For 11 point defects in crystals that contain potassium, the following table gives the change in volume per atom and distance to the site's neighbours as calculated with PBEsol in SIESTA.

```
crystal     crystal structure                                                             defect  change in volume (%)  mean distance to neighbours (Å)
RbKNb2O6                 Amm2                                                            16.7% N                 21.42                             2.00
K2S              antifluorite                                         Cl-doped, cell of 24 atoms                  2.94                             3.35
KBr                      R-3m                  6.25% Ba, −2.4% biaxial strain in the (111) plane                  2.40                             3.23
KN3                    I4/mcm                                                            16.7% O                  1.98                             2.22
KLaSiS4                P2_1/m                                         Ba-doped, cell of 28 atoms                  1.08                             3.13
KGa2In2                I4/mmm                                                             10% Al                  0.31                             2.80
KLiTe                  P4/nmm  As-doped, −1% biaxial strain in the (001) plane, cell of 24 atoms                 -0.77                             2.71
KBi2              cubic Laves                                          Y-doped, cell of 24 atoms                 -0.87                             3.90
K2Ge2Pb2O7                P-3                                         Ba-doped, cell of 39 atoms                 -1.81                             2.69
KNbO3                     R3m                                                              25% W                 -2.13                             1.94
KBrO3                     R3m                                                           14.3% Ba                 -2.98                             2.87
```

We find no clear connection between the change in volume per atom and the distance to the site's neighbours of these crystals. The distance to the site's neighbours ranges from 1.94 Å for KNbO3 with 25% W to 3.90 Å for Y-doped KBi2.